# Table of distance to the site's neighbours and substitution energy for indium-doped crystals

The following table gathers 12 indium-doped crystals, together with their distance to the site's neighbours and substitution energy as calculated at the PET-OMat-S level in UPET.

| crystal | crystal structure | defect | mean distance to neighbours (Å) | substitution energy (eV) |
|---|---|---|---|---|
| SiGe | wurtzite | In-doped, cell of 36 atoms | 2.59 | 0.761 |
| BaBBiS4 | P-1 | In-doped, cell of 42 atoms | 2.47 | 0.983 |
| Zn2TeS | R3m | In-doped, cell of 28 atoms | 2.80 | 0.737 |
| Si2Ge3Sn | P3m1 | In-doped, cell of 24 atoms | 2.60 | 0.243 |
| MgSnO3 | R-3 | In-doped, cell of 40 atoms | 2.21 | 1.599 |
| WS2 | – | In-doped, sheet, cell of 36 atoms | 2.58 | 4.157 |
| WTe2 | – | In-doped, sheet, cell of 36 atoms | 2.92 | 1.947 |
| AlGaO3 | C2/m | In-doped, cell of 30 atoms | 2.03 | 4.451 |
| SnBiSbTe4 | – | In-doped, sheet, cell of 28 atoms | 3.15 | 0.009 |
| SnPb3S4 | Cmmm | In-doped, cell of 32 atoms | 3.01 | 0.443 |
| La3SnO3 | C2/m | In-doped, cell of 28 atoms | 3.88 | 0.710 |
| Si7Ge9 | P3m1 | In-doped, cell of 48 atoms | 2.58 | 0.968 |

As for the substitution energy, the two ends of the range are marked by In-doped AlGaO3 with 4.451 eV and by In-doped SnBiSbTe4 with 0.009 eV. If you plot the distance to the site's neighbours against the substitution energy, most points follow a falling trend, so a higher substitution energy usually means a smaller distance to the site's neighbours. Not every pair follows the trend. Compare In-doped WTe2 and In-doped SiGe: the substitution energy is 1.947 eV for In-doped WTe2 and 0.761 eV for In-doped SiGe, while the distance to the site's neighbours is 2.92 Å and 2.59 Å, so here the distance to the site's neighbours is larger for the crystal whose substitution energy is higher. Grouping the crystals gives the following means for the substitution energy: 0.601 eV for the 5 that contain tin, and 2.001 eV for the remainder. All defects here are neutral, and their energies refer to atoms exchanged with the pure elements.